Computed values for crystals of space group Ibam: volume per atom and density

For 10 crystals of space group Ibam I ran PBE calculations in VASP 6.6.1. The table shows the resulting volume per atom and density. The mean atomic mass isn't a calculated result. It follows directly from the formula.

```
crystal  mean atomic mass (u)  volume per atom (Å³)  density (g/cm³)
BP                       20.9                 12.34             2.81
Rb3YP2                   67.9                 37.10             3.04
SiC                      20.0                 10.93             3.05
AlN                      20.5                 10.83             3.14
AlGa3N2                  44.0                 16.55             4.42
BeSe2                    55.7                 20.39             4.53
K2MnRu2                  67.1                 23.79             4.68
BeTe2                    88.1                 26.14             5.59
In2CdO2                  74.8                 20.09             6.18
ZnSn2N2                  66.2                 17.62             6.24
```

The volume per atom and the mean atomic mass follow each other fairly well: a larger volume per atom mostly means a higher mean atomic mass, with some exceptions. One case that doesn't fit is K2MnRu2 compared with In2CdO2. The volume per atom of K2MnRu2 is 23.79 Å³ and that of In2CdO2 is 20.09 Å³, but the mean atomic mass of K2MnRu2 (67.1 u) is lower than the 74.8 u of In2CdO2.